**Lattice parameter a and density of crystals of space group P-43m that contain nitrogen**

Listed here are 8 crystals of space group P-43m that contain nitrogen together with their lattice parameter a and density. The values come from SevenNet-0 calculations run in SevenNet.

```
crystal,a (Å),density (g/cm³)
ScIn3N4,5.01,5.866
GaAl3N4,4.44,3.933
AlB3N4,3.84,3.388
Y4ZnN4O,5.28,5.552
Ga4PN3,4.83,5.179
ZrNF,5.30,5.546
Ni4N,3.78,7.653
Sc3InN4,4.92,4.252
```

No clear trend links the lattice parameter a to the density in the data shown. The largest lattice parameter a in the table belongs to ZrNF, at 5.30 Å, and the smallest to Ni4N, at 3.78 Å.